## Band gaps across crystals of space group Amm2 that contain selenium

Below you'll find 8 crystals of space group Amm2 that contain selenium with their band gaps. These are calculated values. The method was LDA, run in Quantum ESPRESSO 7.5. The crystal structures had been relaxed beforehand with PBE, a different method from the one used here. The mean atomic mass is not a result of the calculations. It follows from the formula.

\begin{tabular}{lrr}
\hline
crystal & mean atomic mass (u) & band gap (eV) \\
\hline
Na4SeS & 34 & 1.1 \\
NaLaTi2Se6 & 73 & 0.0 \\
Cu4SeS & 61 & 0.0 \\
Cd2SeSO8 & 39 & 1.9 \\
KNa2Se3 & 54 & 0.2 \\
Ag4SeS & 90 & 0.5 \\
Cu2Au2TeSe & 121 & 0.0 \\
Ag2Au2TeSe & 136 & 0.0 \\
\hline
\end{tabular}

Mean atomic mass and band gap mostly move in opposite directions. Where the mean atomic mass is higher, the band gap is usually smaller. Ag4SeS and Cu4SeS go against this. Ag4SeS has the higher mean atomic mass, 90 u against 61 u. Yet its band gap is larger, 0.5 eV against 0.0 eV. Averaged over the 4 crystals that contain sulfur, the band gap is 0.9 eV. For the rest it is 0.1 eV.